## Calculated entropy at 298 K, heat capacity at 300 K and longitudinal speed of sound of crystals that contain potassium

Calculations with PET-OMAD-S in UPET gave the entropy at 298 K, heat capacity at 300 K and longitudinal speed of sound shown here for 10 crystals that contain potassium.

| crystal | structure | entropy at 298 K (J/(K·mol of atoms)) | isobaric heat capacity at 300 K (J/(K·mol of atoms)) | longitudinal speed of sound (km/s) |
|---|---|---|---|---|
| K8Te3Se | Pm-3m | 48 | 25.19 | 3.11 |
| K2AuSb | Cmcm | 51 | 26.40 | 2.35 |
| RbKMg2F6 | Fm-3m | 25 | 22.35 | 6.04 |
| K4TeSe | P4/mmm | 47 | 25.45 | 3.22 |
| KScO2 | R-3m | 21 | 21.13 | 7.22 |
| K4Li4Te3S | I4mm | 37 | 24.00 | 3.48 |
| KLiS | P4/nmm | 29 | 23.40 | 5.08 |
| KNa3O2 | Pn-3m | 30 | 23.85 | 4.85 |
| KF | rock salt | 34 | 25.11 | 4.63 |
| KW3 | Fm-3m | 40 | 24.37 | 3.94 |

The longitudinal speed of sound is highest for KScO2 (7.22 km/s) and lowest for K2AuSb (2.35 km/s). Where the entropy at 298 K is higher, the longitudinal speed of sound is mostly lower. The tendency does not hold in every case. Compare KW3 and K4Li4Te3S: the former has the higher entropy at 298 K (40 J/(K·mol of atoms) against 37 J/(K·mol of atoms)), but its longitudinal speed of sound is higher (3.94 km/s against 3.48 km/s). Averaged over the 3 crystals that contain tellurium, the longitudinal speed of sound is 3.27 km/s. Over the others it is 4.87 km/s.